Films with (0001) faces: surface energy and mean nearest-neighbour distance

This table summarizes surface energy and mean nearest-neighbour distance of 12 films with (0001) faces, as computed at the EAM level with LAMMPS.

| crystal | crystal structure | film | surface energy (J/m²) | mean nearest-neighbour distance (Å) |
|---|---|---|---|---|
| Pb(0001) | hcp | 17.5 Å | 0.35 | 3.455 |
| Mg(0001) | hcp | 10.3 Å | 0.36 | 3.142 |
| Al(0001) | P6_3/mmc | 6.9 Å | 0.85 | 2.846 |
| Ag3Au(0001) | P6_3/mmc | 7.0 Å | 0.94 | 2.830 |
| AlCu4(0001) | R-3m | 10.4 Å | 1.14 | 2.537 |
| Au(0001) | hcp | 4.8 Å | 1.19 | 2.724 |
| Ni(0001) | R-3m | 12.0 Å | 1.43 | 2.482 |
| TiNi3(0001) | P6_3/mmc | 10.4 Å | 1.73 | 2.553 |
| Fe2Ni(0001) | P-3m1 | 4.9 Å | 1.88 | 2.398 |
| Co(0001) | P6_3/mmc | 6.1 Å | 2.40 | 2.459 |
| Pd2Pt7(0001) | P-31m | 6.8 Å | 2.41 | 2.705 |
| NiPt2(0001) | CdI2 type | 19.4 Å | 2.46 | 2.563 |

In general, mean nearest-neighbour distance falls as surface energy rises in this set. Compared with Ni(0001), Pd2Pt7(0001) has a higher surface energy (2.41 J/m² versus 1.43 J/m²) and yet a larger mean nearest-neighbour distance (2.705 Å versus 2.482 Å).

NiPt2(0001) and Fe2Ni(0001) also deviate from this trend. Although NiPt2(0001) has the higher surface energy (2.46 J/m² against 1.88 J/m² for Fe2Ni(0001)), its mean nearest-neighbour distance is larger, at 2.563 Å compared with 2.398 Å. Surface energies range from 0.35 J/m² for Pb(0001) to 2.46 J/m² for NiPt2(0001).